In this section we turn to 9 crystals of space group Pbam that contain oxygen, whose lattice parameter b and lattice parameter a were calculated with PET-OMAD-S using UPET 0.3.1 and are set out in the table below.

```
crystal  b (Å)   a (Å)
Cd2PbO4   9.95  5.6905
Cd2SnO4   9.91  5.5892
Nb2O5    11.96  5.7427
Sr2HfO4  10.17  5.9967
Ba2PbO4  10.60  6.4882
Ca2PbO4   9.73  5.8198
Zn2SnO4   9.57  5.1837
Ta2O5    11.88  5.7692
V2O5     11.85  5.0785
```

The lattice parameters a range from 5.0785 Å for V2O5 up to 6.4882 Å for Ba2PbO4. No clear connection between the lattice parameter a and the lattice parameter b can be made out in this table. With respect to lattice parameter a, Ca2PbO4 and Ta2O5 are almost alike, at 5.8198 Å and 5.7692 Å, yet the lattice parameter b is 9.73 Å for the one and 11.88 Å for the other.